# Log entry: mean nearest-neighbour distance and surface energy of films that contain antimony

I calculated the mean nearest-neighbour distance and surface energy of 11 films that contain antimony with PET-MAD-S 1.6 in UPET 0.3.1, and the table below lists the results.

```
crystal	crystal structure	film	mean nearest-neighbour distance (Å)	surface energy (J/m²)
B2SbAs(11-20)	R3m	7.0 Å	2.0847	1.350
YPtSb(110)	half-Heusler	6.9 Å	2.7678	1.193
NiSb(10-10)	NiAs type	13.6 Å	2.5388	0.944
LaCuSb2(100)	P4/nmm	4.3 Å	2.7689	0.723
InBSbN(11-20)	R3m	9.0 Å	1.8403	0.622
BaZnPdSb2(110)	P4/nmm	4.8 Å	2.8236	0.616
GaSb(110)	zinc blende	6.5 Å	2.6407	0.585
Li4CuAuSb2(11-20)	R3m	6.8 Å	2.6236	0.547
In3Sb2As(010)	Imm2	13.5 Å	2.7022	0.445
CdSb4(001)	P2_1/c	13.6 Å	2.8330	0.420
GaBSbN(11-20)	P3m1	5.2 Å	1.7670	0.347
```

Of all rows, CdSb4(001) shows the largest mean nearest-neighbour distance, at 2.8330 Å. The smallest mean nearest-neighbour distance belongs to GaBSbN(11-20), at 1.7670 Å. There is no clear trend linking the surface energy to the mean nearest-neighbour distance across these rows.